### Crystals that contain oxygen: minimum direct gaps

The following table contains calculated values of minimum direct gaps for 10 crystals that contain oxygen. The calculations were carried out in VASP with TASK. The crystal structures used here had been relaxed beforehand with a different method, HSE06+D3. No calculation is needed for the mean atomic mass, since it follows from the formula of each crystal.

```
crystal           mean atomic mass (u)  minimum direct gap (eV)
N2O (Pnma)                       14.67                      7.3
PH2C8OF3 (P-1)                   13.47                      2.0
H3C4O (P2_1/c)                    8.38                      3.5
H4C9N2O (C2/m)                    9.76                      2.0
CO2 (Pa-3)                       14.67                      9.8
Al2Si4O11 (P-1)                  20.13                      7.1
H4CN2O (Pnma)                     7.51                      6.9
H6C8O (P2_1)                      7.88                      3.4
H4CN2O (P-42_1m)                  7.51                      7.3
FeC5O5 (C2/c)                    17.81                      4.5
```

A clear link between minimum direct gap and mean atomic mass is not apparent in this set of crystals. A mean minimum direct gap of 4.2 eV is found for the 6 crystals that contain hydrogen, and one of 7.2 eV for all the others.